### Minimum direct gaps of crystals of two elements

For 7 crystals of two elements, we calculated the minimum direct gaps with PBE+D3, running GPAW. Here is what came out. For the geometry, we relied on structures relaxed earlier with PBE. The mean atomic mass in the table follows from the formula alone, so no calculation was needed for it.

| crystal | structure | mean atomic mass (u) | minimum direct gap (eV) |
|---|---|---|---|
| La2O3 | Ia-3 | 65.2 | 3.7 |
| CdTe | zinc blende | 120.0 | 0.6 |
| SiC | zinc blende | 20.0 | 4.6 |
| RbF | rock salt | 52.2 | 5.6 |
| BeO | rock salt | 12.5 | 8.2 |
| CuP2 | P2_1/c | 41.8 | 0.9 |
| CdS | wurtzite | 72.2 | 1.1 |

The minimum direct gap is largest for BeO and smallest for CdTe, with values of 8.2 eV and 0.6 eV. As a rough rule here, the larger the minimum direct gap, the lower the mean atomic mass. A case that breaks the pattern is La2O3 next to CuP2. Its minimum direct gap is larger, 3.7 eV compared with 0.9 eV, and still its mean atomic mass is higher, 65.2 u compared with 41.8 u.